### Results for films that contain boron: minimum direct gap, ionisation energy, mean nearest-neighbour distance and surface energy

The table lists 10 films that contain boron together with their minimum direct gap, ionisation energy, mean nearest-neighbour distance and surface energy. All values were calculated with r2SCAN in the unnamed plane-wave code.

| crystal | crystal structure | film | minimum direct gap (eV) | ionisation energy (eV) | mean nearest-neighbour distance (Å) | surface energy (J/m²) |
|---|---|---|---|---|---|---|
| Ga2InB2Sb5(11-20) | R3m | 4.1 Å | 1.4 | 5.216 | 2.385 | 0.330 |
| AlBSb2(11-20) | R3m | 4.0 Å | 1.3 | 5.376 | 2.305 | 0.452 |
| GaBSb2(11-20) | R3m | 4.0 Å | 1.3 | 5.224 | 2.305 | 0.434 |
| Ga2BSbAs2(11-20) | P3m1 | 9.7 Å | 1.1 | 4.998 | 2.273 | 0.735 |
| BAs(110) | zinc blende | 15.2 Å | 1.7 | 5.275 | 2.049 | 1.600 |
| AlBP2(100) | C2/m | 5.9 Å | 0.9 | 5.035 | 1.999 | 0.717 |
| BP(11-20) | wurtzite | 6.3 Å | 1.7 | 5.875 | 1.892 | 1.725 |
| Sr2MgB2O6(100) | C2/m | 11.8 Å | 3.9 | 4.592 | 1.657 | 1.060 |
| AlBN2(11-20) | P3m1 | 4.3 Å | 2.1 | 5.040 | 1.603 | 1.572 |
| LiGeBO4(100) | I-4 | 4.5 Å | 2.9 | 7.470 | 1.563 | 1.539 |

For most crystals here, the minimum direct gap and the mean nearest-neighbour distance change in opposite directions. A larger minimum direct gap usually comes with a smaller mean nearest-neighbour distance. Not every pair fits. Compare Ga2InB2Sb5(11-20) (minimum direct gap 1.4 eV, mean nearest-neighbour distance 2.385 Å) with AlBP2(100) (minimum direct gap 0.9 eV, mean nearest-neighbour distance 1.999 Å). The minimum direct gap is larger for Ga2InB2Sb5(11-20), and yet the mean nearest-neighbour distance is larger. The largest minimum direct gap in this set belongs to Sr2MgB2O6(100), and the smallest minimum direct gap belongs to AlBP2(100). Their values are 3.9 eV and 0.9 eV.